# Work function and density of states near the Fermi level of films with (110) faces

Below are 15 films with (110) faces. Their work function and density of states near the Fermi level were calculated using PBE as implemented in VASP. Relaxation of the structures had been done with PBEsol ahead of these runs.

| crystal | crystal structure | film | work function (eV) | DOS within 0.2 eV of the Fermi level (states/eV per atom) |
|---|---|---|---|---|
| Hf6Al2CN(110) | C2/m | 12.7 Å | 3.4 | 0.8 |
| NiRuSi2(110) | P4/mmm | 8.2 Å | 4.7 | 0.6 |
| CoPt(110) | P4/mmm | 9.4 Å | 5.1 | 1.4 |
| TiAlRu2(110) | Heusler | 8.5 Å | 4.6 | 0.7 |
| WSiGe(110) | I4mm | 13.8 Å | 4.3 | 0.6 |
| ZrVC2(110) | P4/mmm | 8.9 Å | 3.5 | 0.4 |
| ZrTiSi4(110) | F222 | 8.5 Å | 4.0 | 0.6 |
| TiGa(110) | P4/mmm | 9.8 Å | 4.0 | 0.8 |
| IrO2(110) | rutile | 12.6 Å | 6.0 | 0.6 |
| FeCo(110) | CsCl type | 5.9 Å | 4.9 | 0.8 |
| WMoSi4(110) | P4/mmm | 9.0 Å | 4.3 | 0.5 |
| Au(110) | fcc | 7.2 Å | 4.9 | 0.3 |
| Al2RhOs(110) | Heusler | 12.7 Å | 4.8 | 0.5 |
| BeCoNiGe(110) | F-43m | 5.8 Å | 4.9 | 0.5 |
| HfCo2Si(110) | P4/mmm | 5.9 Å | 4.0 | 0.8 |

Across these crystals, the work function shows no clear trend with the density of states near the Fermi level. The largest work function belongs to IrO2(110) (6.0 eV), the smallest work function to Hf6Al2CN(110) (3.4 eV).